The table below lists the maximum gap near the Fermi level, distance to the site's neighbours and change in volume per atom of 12 point defects in crystals that contain aluminium, calculated with PBEsol in VASP 6.6.1.

```
crystal	crystal structure	defect	max. gap near the Fermi level (eV)	mean distance to neighbours (Å)	change in volume (%)
AlInCu2O4	C2/m	25% Cl	0.23	2.64	19.946
ZnAl2Te2Se2	C2	25% Si	0.52	2.54	0.049
AlGa5As2P4	P3m1	20% Zn	0.66	2.37	-0.540
GaAlAs2	Cm	6.25% Se, −0.8% biaxial strain in the (100) plane	0.68	2.54	0.186
InAlN2	R3m	12.5% C	0.76	2.06	1.540
AlSb	wurtzite	Zn-doped, cell of 36 atoms	0.90	2.62	-0.454
Al5GaAs6	Pmm2	Sb-doped, cell of 24 atoms	1.05	2.60	2.053
AlGaIn2O6	R3	Pb-doped, cell of 40 atoms	1.09	2.33	1.462
AlInO3	R32	4.17% N	1.46	2.05	0.463
AlGaO3	C2/m	8.33% Cl	2.44	2.43	10.165
AlN	wurtzite	C-doped, cell of 36 atoms	3.33	1.96	0.969
LaAlO3	Imma	12.5% Zn	3.61	2.00	1.673
```

Crystals with a larger maximum gap near the Fermi level tend to have a smaller distance to the site's neighbours, although the relation is not strict. Sb-doped Al5GaAs6 departs from this tendency: its maximum gap near the Fermi level is larger than that of AlGa5As2P4 with 20% Zn (1.05 eV against 0.66 eV), yet its distance to the site's neighbours is larger (2.60 Å against 2.37 Å). The same irregularity appears for AlGaO3 with 8.33% Cl relative to InAlN2 with 12.5% C. Here AlGaO3 with 8.33% Cl has the larger maximum gap near the Fermi level of the two, with 2.44 eV against 0.76 eV, and yet its distance to the site's neighbours is larger, amounting to 2.43 Å as against 2.06 Å for InAlN2 with 12.5% C. Among these crystals, the maximum gap near the Fermi level is largest for LaAlO3 with 12.5% Zn (3.61 eV) and smallest for AlInCu2O4 with 25% Cl (0.23 eV).